I ran PBE calculations in VASP 6.6.1 for 9 crystals that contain lithium. The table gives their density, volume per atom and density of states near the Fermi level.

| crystal | density (g/cm³) | volume per atom (Å³) | DOS within 0.2 eV of the Fermi level (states/eV per atom) |
|---|---|---|---|
| Li2Al3Ga (Pmmm) | 2.56 | 17.766 | 0.37 |
| LiInSe (P4/mmm) | 4.29 | 25.903 | 0.36 |
| LiTlSnSb2 (P-4m2) | 5.34 | 35.674 | 0.30 |
| Li2LaSn (Heusler) | 5.19 | 21.713 | 0.36 |
| Li2PdI6 (I4/mmm) | 4.48 | 36.347 | 0.08 |
| Li2Mg (Cmcm) | 1.04 | 20.408 | 0.49 |
| Li5Bi (R32) | 3.42 | 19.691 | 0.40 |
| LiAg2 (P-3m1) | 7.28 | 16.937 | 0.29 |
| Li3AuBr4 (I4/mmm) | 4.92 | 22.651 | 0.09 |

Density and density of states near the Fermi level mostly move in opposite directions. Where the density is higher, the density of states near the Fermi level is usually lower. Against this, LiTlSnSb2 has a higher density than Li2PdI6 (5.34 g/cm³ against 4.48 g/cm³). Its density of states near the Fermi level, 0.30 states/eV per atom, is higher than that of Li2PdI6, 0.08 states/eV per atom.